### Table of formation energy and Fermi velocity for crystals that contain mercury

This table holds 17 crystals that contain mercury. Each row gives the formation energy and Fermi velocity, calculated with PBEsol in VASP.

```
crystal            formation energy (eV/atom)  mean Fermi velocity (×10⁵ m/s)
MgHgSe2 (R-3m)                         -0.600                            3.54
Hg2AsF (P3m1)                          -0.367                            6.46
GaHgSe2 (R-3m)                         -0.311                           11.63
La3Hg (I4/mmm)                         -0.254                            3.77
AgHgBr2 (R3m)                          -0.234                            2.48
HgSnTeSe (R3m)                         -0.224                            8.16
HgPd3 (I4/mmm)                         -0.153                            3.17
HgZnTe2 (R-3m)                         -0.107                            6.62
MnHgTe2 (P-4m2)                        -0.021                            3.13
KGaHg2 (F-43m)                         -0.009                            8.69
MgZn2Hg (Heusler)                       0.015                           13.30
ScVHg (I4mm)                            0.061                            2.43
Zn2HgSn (F-43m)                         0.194                           11.32
Ta2HgMo (Heusler)                       0.283                            2.82
MnHg (P4/mmm)                           0.335                            3.83
HgSnN2 (R3m)                            0.577                            1.96
AgHg2N (P4/mmm)                         0.833                            6.52
```

We find no clear link between the formation energy and the Fermi velocity in these crystals. Group the crystals. Those that contain zinc (3 of them) average 10.41 ×10⁵ m/s in Fermi velocity. The remaining ones average 4.90 ×10⁵ m/s. HgSnN2 shows the lowest Fermi velocity, 1.96 ×10⁵ m/s. MgZn2Hg shows the highest, 13.30 ×10⁵ m/s.